This table covers 12 sheets that contain zirconium. Their band gap, electron affinity and ionisation energy were calculated with HSE06@PBE using GPAW 26.7.0. The crystal structures had been relaxed with PBE+D3(BJ) before these calculations.

```
crystal	form	band gap (eV)	electron affinity (eV)	ionisation energy (eV)
ZrBrN	2 layers	3.1	3.9	7.045
ZrHf3Se7S	single layer	1.3	4.7	6.018
ZrHfSe3S	single layer	1.4	4.7	6.095
ZrHf2Se3S3	3 layers	1.4	4.8	6.157
ZrHfSe4	2 layers	1.1	4.8	5.875
Zr2HfSe6	2 layers	1.1	4.8	5.889
Zr2HfS6	single layer	2.1	4.8	6.914
ZrHf2S6	2 layers	2.0	4.9	6.879
Zr3HfS8	2 layers	2.0	4.9	6.920
ZrHfS4	3 layers	1.9	5.0	6.873
ZrS2	5 layers	1.8	5.0	6.767
ZrHfSn2S8	2 layers	2.2	5.0	7.159
```

The band gap and the ionisation energy mostly rise together in this table. Compared with ZrHfSn2S8, ZrBrN has a larger band gap, 3.1 eV against 2.2 eV. Even so, its ionisation energy of 7.045 eV is lower than that of ZrHfSn2S8, 7.159 eV. A mean band gap of 1.3 eV holds for the 5 crystals that contain selenium. For the remaining crystals it is 2.2 eV.